**Young's modulus, elastic constant C12 and mean nearest-neighbour distance of crystals of space group Fd-3m**

This data set holds 12 crystals of space group Fd-3m with their Young's modulus, elastic constant C12 and mean nearest-neighbour distance, all calculated with PBEsol using the unnamed code.

```
crystal   Young's modulus (GPa)  C12 (GPa)  mean nearest-neighbour distance (Å)
Y2Mn2O7                     291     137.47                               1.9654
Lu2Ti2O7                    271     125.12                               2.0022
Lu2Hf2O7                    249     107.73                               2.1061
Lu2Zr2O7                    236     107.14                               2.1165
Ti2C                        212     117.82                               2.0879
Hf2Sb2O7                    200     106.13                               2.1269
Sn2As2O7                    198     100.37                               2.0886
Ni3S4                       130     100.82                               2.1797
LiAl                         85      38.40                               2.7365
LiGa                         78      37.28                               2.6639
NaIn                         34      21.91                               3.1662
CsIn                         26       9.13                               3.6320
```

A larger mean nearest-neighbour distance tended to go with a lower elastic constant C12 in this table. An example that did not follow was Lu2Zr2O7 against Sn2As2O7. The mean nearest-neighbour distance was 2.1165 Å for Lu2Zr2O7 and 2.0886 Å for Sn2As2O7, yet the elastic constant C12 of Lu2Zr2O7 (107.14 GPa) was higher than that of Sn2As2O7 (100.37 GPa).

The mean nearest-neighbour distance did not change in one direction along the series Lu2Ti2O7 2.0022 Å, Lu2Zr2O7 2.1165 Å, Lu2Hf2O7 2.1061 Å, although only one element moved down its group. The largest mean nearest-neighbour distance in the table belonged to CsIn (3.6320 Å), the smallest to Y2Mn2O7 (1.9654 Å).